Each row holds one of 8 vanadium-doped crystals, with its change in volume per atom and distance to the site's neighbours as calculated by r2SCAN+rVV10 in the unnamed plane-wave code.

| crystal | crystal structure | defect | change in volume (%) | mean distance to neighbours (Å) |
|---|---|---|---|---|
| GeSb2Te4 | R3m | V-doped, cell of 28 atoms | −2.3 | 2.8568 |
| PbTe | rock salt | V-doped, cell of 32 atoms | −1.8 | 3.0012 |
| Sc4InN3 | P6_3/mmc | V-doped, cell of 48 atoms | −1.3 | 2.0382 |
| TaMoS4 | P-6m2 | V-doped, +1% biaxial strain in the (0001) plane, cell of 24 atoms | −0.6 | 2.3723 |
| MoTe2 | P6_3/mmc | V-doped, cell of 24 atoms | −0.1 | 2.6823 |
| NbWSe4 | P-6m2 | V-doped, cell of 24 atoms | 0.0 | 2.5057 |
| PbTiO3 | P4mm | V-doped, cell of 40 atoms | 0.2 | 1.9043 |
| SiC | zinc blende | V-doped, cell of 54 atoms | 0.6 | 1.9582 |

V-doped PbTe has the largest distance to the site's neighbours in the table, at 3.0012 Å, and V-doped PbTiO3 has the smallest, at 1.9043 Å. Crystals with a larger distance to the site's neighbours mostly have a smaller change in volume per atom. V-doped MoTe2 breaks the pattern relative to V-doped Sc4InN3. Its distance to the site's neighbours is larger (2.6823 Å against 2.0382 Å), while its change in volume per atom is larger (−0.1 % against −1.3 %). For the 3 crystals that contain tellurium, the distance to the site's neighbours averages 2.8468 Å, compared with 2.1557 Å for the rest.